Titanium-doped crystals that contain nitrogen: density of states near the Fermi level, change in volume per atom and distance to the site's neighbours

The table covers 12 titanium-doped crystals that contain nitrogen. Their density of states near the Fermi level, change in volume per atom and distance to the site's neighbours were not measured but calculated, using PBEsol as implemented in the unnamed code.

```json
[
  {"crystal": "ZrHf2CN2", "crystal structure": "I4/mmm", "defect": "Ti-doped, cell of 30 atoms", "DOS within 0.4 eV of the Fermi level (states/eV per atom)": 0.234, "change in volume (%)": -1.389, "mean distance to neighbours (Å)": 2.2365},
  {"crystal": "ZrN", "crystal structure": "rock salt", "defect": "Ti-doped, cell of 32 atoms", "DOS within 0.4 eV of the Fermi level (states/eV per atom)": 0.321, "change in volume (%)": -1.150, "mean distance to neighbours (Å)": 2.2216},
  {"crystal": "HfMoCN", "crystal structure": "P3m1", "defect": "Ti-doped, cell of 36 atoms", "DOS within 0.4 eV of the Fermi level (states/eV per atom)": 0.379, "change in volume (%)": -1.006, "mean distance to neighbours (Å)": 2.2653},
  {"crystal": "Hf5VC2N4", "crystal structure": "Cm", "defect": "Ti-doped, cell of 36 atoms", "DOS within 0.4 eV of the Fermi level (states/eV per atom)": 0.315, "change in volume (%)": -0.880, "mean distance to neighbours (Å)": 2.2025},
  {"crystal": "Hf5N4", "crystal structure": "R-3m", "defect": "Ti-doped, cell of 36 atoms", "DOS within 0.4 eV of the Fermi level (states/eV per atom)": 0.447, "change in volume (%)": -0.834, "mean distance to neighbours (Å)": 2.2185},
  {"crystal": "TaWN2", "crystal structure": "Pmm2", "defect": "Ti-doped, cell of 32 atoms", "DOS within 0.4 eV of the Fermi level (states/eV per atom)": 0.365, "change in volume (%)": -0.777, "mean distance to neighbours (Å)": 2.1857},
  {"crystal": "Ta3CN2", "crystal structure": "R32", "defect": "Ti-doped, cell of 24 atoms", "DOS within 0.4 eV of the Fermi level (states/eV per atom)": 0.472, "change in volume (%)": -0.692, "mean distance to neighbours (Å)": 2.2191},
  {"crystal": "TaNb4N5", "crystal structure": "P-6m2", "defect": "Ti-doped, cell of 40 atoms", "DOS within 0.4 eV of the Fermi level (states/eV per atom)": 0.214, "change in volume (%)": -0.558, "mean distance to neighbours (Å)": 2.2011},
  {"crystal": "TaW7N8", "crystal structure": "Pm", "defect": "Ti-doped, cell of 32 atoms", "DOS within 0.4 eV of the Fermi level (states/eV per atom)": 0.437, "change in volume (%)": -0.536, "mean distance to neighbours (Å)": 2.1657},
  {"crystal": "NbMoN2", "crystal structure": "P-6m2", "defect": "Ti-doped, cell of 36 atoms", "DOS within 0.4 eV of the Fermi level (states/eV per atom)": 0.387, "change in volume (%)": -0.437, "mean distance to neighbours (Å)": 2.1491},
  {"crystal": "MoN", "crystal structure": "WC type", "defect": "Ti-doped, cell of 36 atoms", "DOS within 0.4 eV of the Fermi level (states/eV per atom)": 0.510, "change in volume (%)": -0.392, "mean distance to neighbours (Å)": 2.1389},
  {"crystal": "Ta2Mo2CN", "crystal structure": "I-4m2", "defect": "Ti-doped, cell of 30 atoms", "DOS within 0.4 eV of the Fermi level (states/eV per atom)": 0.508, "change in volume (%)": 0.338, "mean distance to neighbours (Å)": 2.1126}
]
```

Of all entries, Ti-doped Ta2Mo2CN had the largest change in volume per atom, at 0.338 %, and Ti-doped ZrHf2CN2 the smallest, at −1.389 %. Where the distance to the site's neighbours was larger, the change in volume per atom was mostly smaller. Ti-doped Ta3CN2 and Ti-doped Hf5VC2N4 did not fit this. The distance to the site's neighbours of Ti-doped Ta3CN2 was larger (2.2191 Å against 2.2025 Å), but its change in volume per atom, −0.692 %, was larger than the −0.880 % of Ti-doped Hf5VC2N4. The 4 crystals that contain hafnium averaged −1.027 % in change in volume per atom, while all other crystals averaged −0.525 %.